This table gives calculated minimum direct gap, electron affinity and surface energy for 19 films that contain boron. The calculations used PBE and were run in VASP 6.6.1.

```
crystal             crystal structure    film  minimum direct gap (eV)  electron affinity (eV)  surface energy (J/m²)
LiBO2(110)                      I-42d   8.9 Å                      5.8                   1.009                  0.719
AlB2N3(010)                        Cm   5.3 Å                      2.5                   2.713                  1.312
LiGeBO4(100)                      I-4   4.6 Å                      3.8                   3.170                  0.642
LiBC(11-20)                  P6_3/mmc   5.5 Å                      0.8                   3.373                  2.696
AlB3N4(11-20)                    P3m1   4.1 Å                      1.8                   3.537                  1.417
BAsO4(100)                        I-4   6.9 Å                      3.3                   3.731                  1.517
GaInBAs3(11-20)                  P3m1   3.9 Å                      1.6                   3.775                  0.197
Al2GaB3P3N3(10-10)               P31m   4.8 Å                      1.6                   3.937                  1.329
Al3BP4(010)                        Cm   7.4 Å                      1.6                   3.966                  0.619
GaBAs2(11-20)                     R3m   3.7 Å                      1.4                   4.091                  0.343
GaBSb2(11-20)                     R3m   4.0 Å                      1.0                   4.112                  0.346
InBP2(11-20)                      R3m   3.7 Å                      1.2                   4.176                  0.087
B2SbP(11-20)                     P3m1   6.9 Å                      0.9                   4.281                  0.794
Al2BAs3(11-20)                   P3m1   7.7 Å                      0.9                   4.317                  0.518
Al3B2As3P2(11-20)                 R3m   7.5 Å                      1.0                   4.411                  0.663
BP(10-10)                    wurtzite   8.3 Å                      1.8                   4.431                  1.449
B3SbP2(11-20)                    P3m1   8.5 Å                      0.3                   4.774                  1.165
BAs(110)                  zinc blende  15.3 Å                      1.4                   4.779                  1.464
B3AsN2(100)                      Imm2   4.3 Å                      0.5                   5.544                  0.817
```

At 5.8 eV, LiBO2(110) has the largest minimum direct gap in the table, and B3SbP2(11-20), at 0.3 eV, has the smallest. In most cases, a crystal with a larger minimum direct gap than another has the smaller electron affinity of the two. The tendency does not hold for BP(10-10) and LiBC(11-20): BP(10-10) has the larger minimum direct gap of the two, 1.8 eV against 0.8 eV, but its electron affinity, 4.431 eV, is larger than that of LiBC(11-20), 3.373 eV.